Effective hole mass, band gap and formation energy of crystals of space group C2: calculated values

Listed below are 12 crystals of space group C2 together with their effective hole mass, band gap and formation energy. These quantities were computed with PBE, and the calculations were run in VASP 6.6.1. Calculations with PBE ordinarily yield band gaps below the experimental values.

```
crystal       hole mass (mₑ)  band gap (eV)  formation energy (eV/atom)
Al2Ga2Sb3As             0.07           0.31                       −0.21
Al2Ga3In3P8             0.21           1.35                       −0.39
Al3InB2As4P2            0.26           0.74                       −0.14
Al5Sb2AsP2              0.26           1.28                       −0.38
Mg2SiSnP4               0.34           1.62                       −0.38
CsGeI2Br                0.36           1.50                       −0.98
YScAl3GaN6              0.49           1.76                       −1.09
Zn2GeP2I2               0.71           0.83                       −0.15
RbTlBi2O4               1.61           1.96                       −1.16
SrAg4SnO4               1.67           1.63                       −0.92
Zn2GeO3                 1.81           1.98                       −1.26
CsCrP2Se7               3.53           0.76                       −0.42
```

The formation energy ranges from −1.26 eV/atom for Zn2GeO3 to −0.14 eV/atom for Al3InB2As4P2. The table shows a tendency for the formation energy to decrease as the band gap increases, such that crystals with a larger band gap mostly have a lower formation energy. Mg2SiSnP4 and CsCrP2Se7 do not follow the tendency. The band gap is 1.62 eV for Mg2SiSnP4 and 0.76 eV for CsCrP2Se7, so larger for Mg2SiSnP4, while the formation energy of Mg2SiSnP4 (−0.38 eV/atom) is higher than that of CsCrP2Se7 (−0.42 eV/atom). Taken as a group, the 3 crystals that contain oxygen reach a mean formation energy of −1.11 eV/atom. The mean for the rest of the table is −0.46 eV/atom. With band gaps of 1.62 eV and 1.63 eV, Mg2SiSnP4 and SrAg4SnO4 are nearly alike in this respect. Their formation energies, however, are −0.38 eV/atom and −0.92 eV/atom respectively.